**Calculated mean nearest-neighbour distance, density, bulk modulus and shear modulus of crystals of space group P2**

The values below are calculated with PET-OMat-S in UPET and cover the mean nearest-neighbour distance, density, bulk modulus and shear modulus of 13 crystals of space group P2.

```
crystal      mean nearest-neighbour distance (Å)  density (g/cm³)  bulk modulus (GPa)  shear modulus (GPa)
WMoSi4                                      2.57              8.0              205.47                  131
TaNbWSi6                                    2.57              8.1              191.04                  134
MnFe3Ni7Pt5                                 2.56             13.0              165.23                   91
GaCuW2O8                                    1.92              7.7              150.08                   66
HfTa2Si2Ge4                                 2.64             10.0              148.55                   97
MgZnMo2O8                                   1.87              5.0              126.38                   37
MgCdW2O8                                    1.93              7.1              124.46                   53
ZrTiSi2Ge2                                  2.63              5.7              116.04                   82
Ti2Al5Ag                                    2.77              4.2               95.63                   29
Na6WSiO8                                    1.98              4.0               56.78                   28
CrMoBi4                                     2.82             10.2               55.85                   22
Sr2Al5Ga3                                   2.78              3.9               52.43                   23
NiAuSn6Bi2                                  2.79              8.8               48.20                   13
```

With 205.47 GPa, WMoSi4 tops the table in bulk modulus, and NiAuSn6Bi2 comes last with 48.20 GPa. The data show a broad trend in which the bulk modulus is higher where the shear modulus is higher. The tendency does not hold for ZrTiSi2Ge2 and MgZnMo2O8. With a shear modulus of 82 GPa, ZrTiSi2Ge2 exceeds MgZnMo2O8 (37 GPa) in this respect, but its bulk modulus of 116.04 GPa is lower than that of MgZnMo2O8, which is 126.38 GPa.